### Results table: formation energy, mean nearest-neighbour distance and density of crystals that contain tellurium

For 13 crystals that contain tellurium, the formation energy, mean nearest-neighbour distance and density were calculated in Quantum ESPRESSO at the PBEsol level and are listed below.

```
crystal        structure  formation energy (eV/atom)  mean nearest-neighbour distance (Å)  density (g/cm³)
Ba3Te2Se            P3m1                       -1.81                                3.388            5.208
CsLaTe2             R-3m                       -1.46                                3.357            5.253
Sc2TeSe             R-3m                       -1.45                                2.732            5.607
Zn3Cd3Te5S          P3m1                       -0.39                                2.625            5.653
ZnTe              P6_3mc                       -0.39                                2.626            5.736
In5Te3S2          I4/mmm                       -0.32                                2.839            6.416
GePb3Te4          P4/mmm                       -0.26                                3.093            7.911
In2CuAuTe2Se2         C2                       -0.24                                2.524            6.644
Hg4Te3Se             R3m                       -0.13                                2.762            7.883
GaAgTe2             R-3m                       -0.13                                2.873            7.529
AuSbTeSe             R3m                       -0.06                                2.835            8.971
Te3Se5             Pm-3m                        0.07                                2.929            6.424
Li3TaTe4           Pm-3m                        0.42                                2.918            5.949
```

As a general tendency, a higher formation energy goes with a higher density in this table. Against the tendency, Li3TaTe4 shows a higher formation energy than GePb3Te4 (0.42 eV/atom vs. -0.26 eV/atom), while its density is lower (5.949 g/cm³ vs. 7.911 g/cm³). Of all entries, Li3TaTe4 has the highest formation energy at 0.42 eV/atom, while Ba3Te2Se has the lowest at -1.81 eV/atom.

Calculations of this kind do not show whether all of these crystals can be made, and some exist only on paper.